Computed work function and density of states near the Fermi level for films with (001) faces

Calculated values of the work function and density of states near the Fermi level are reported for 15 films with (001) faces. CP2K was used throughout, with LDA as the method. All calculations were performed on geometries previously relaxed with PBE.

```json
[
  {"crystal": "YB12(001)", "crystal structure": "Fm-3m", "film": "7.5 Å", "work function (eV)": 5.5, "DOS within 0.2 eV of the Fermi level (states/eV per atom)": 0.32},
  {"crystal": "VO2(001)", "crystal structure": "rutile", "film": "5.7 Å", "work function (eV)": 5.3, "DOS within 0.2 eV of the Fermi level (states/eV per atom)": 0.52},
  {"crystal": "MnP(001)", "crystal structure": "Pnma", "film": "8.8 Å", "work function (eV)": 5.0, "DOS within 0.2 eV of the Fermi level (states/eV per atom)": 0.67},
  {"crystal": "Ni2CuSn(001)", "crystal structure": "Cmcm", "film": "8.6 Å", "work function (eV)": 5.0, "DOS within 0.2 eV of the Fermi level (states/eV per atom)": 0.62},
  {"crystal": "TiC(001)", "crystal structure": "rock salt", "film": "13.0 Å", "work function (eV)": 4.9, "DOS within 0.2 eV of the Fermi level (states/eV per atom)": 0.13},
  {"crystal": "V2Cl(001)", "crystal structure": "C222", "film": "23.0 Å", "work function (eV)": 4.9, "DOS within 0.2 eV of the Fermi level (states/eV per atom)": 1.37},
  {"crystal": "Cu2Sb(001)", "crystal structure": "P4/nmm", "film": "12.3 Å", "work function (eV)": 4.8, "DOS within 0.2 eV of the Fermi level (states/eV per atom)": 0.41},
  {"crystal": "AlCu(001)", "crystal structure": "C2/m", "film": "13.0 Å", "work function (eV)": 4.7, "DOS within 0.2 eV of the Fermi level (states/eV per atom)": 0.26},
  {"crystal": "TiSi2(001)", "crystal structure": "Cmcm", "film": "3.6 Å", "work function (eV)": 4.5, "DOS within 0.2 eV of the Fermi level (states/eV per atom)": 0.76},
  {"crystal": "MnSi(001)", "crystal structure": "P2_13", "film": "4.5 Å", "work function (eV)": 4.4, "DOS within 0.2 eV of the Fermi level (states/eV per atom)": 0.64},
  {"crystal": "Ga2Ni3Sb2(001)", "crystal structure": "C2/m", "film": "10.3 Å", "work function (eV)": 4.3, "DOS within 0.2 eV of the Fermi level (states/eV per atom)": 0.43},
  {"crystal": "Sc5PN4(001)", "crystal structure": "I4/m", "film": "7.1 Å", "work function (eV)": 4.2, "DOS within 0.2 eV of the Fermi level (states/eV per atom)": 0.03},
  {"crystal": "TiSiGe(001)", "crystal structure": "C2/c", "film": "6.5 Å", "work function (eV)": 4.1, "DOS within 0.2 eV of the Fermi level (states/eV per atom)": 0.98},
  {"crystal": "ScZn2(001)", "crystal structure": "I4_1/amd", "film": "5.9 Å", "work function (eV)": 3.4, "DOS within 0.2 eV of the Fermi level (states/eV per atom)": 0.83},
  {"crystal": "MnO(001)", "crystal structure": "rock salt", "film": "8.9 Å", "work function (eV)": 2.9, "DOS within 0.2 eV of the Fermi level (states/eV per atom)": 0.28}
]
```

The density of states near the Fermi level does not vary in any systematic way with the work function for these crystals.